I ran mTASK calculations in VASP 6.6.1 for 8 crystals that contain selenium, and the table collects the resulting minimum direct gap and effective electron mass. The geometries were relaxed beforehand, using r2SCAN. No calculation lies behind the mean atomic mass. The formula fixes it.

| crystal | structure | minimum direct gap (eV) | mean atomic mass (u) | electron mass (mₑ) |
|---|---|---|---|---|
| IrSnSe | P2_1/c | 1.1 | 130.0 | 1.8 |
| Cd3TeSeS | Imm2 | 2.0 | 96.0 | 0.2 |
| Mg3Hg2Se5 | I-4m2 | 1.7 | 86.9 | 0.3 |
| Ga2TeSeS | Cc | 3.2 | 75.6 | 0.5 |
| In2SeS2 | Imm2 | 1.8 | 74.5 | 0.3 |
| Zn3TeSeS | Imm2 | 2.7 | 72.5 | 0.2 |
| Sr2CdSe2F2 | P-4m2 | 3.8 | 69.1 | 0.4 |
| Ca2CdSe2F2 | P-4m2 | 3.8 | 55.5 | 0.4 |

There is no obvious pattern connecting the mean atomic mass with the effective electron mass in this set.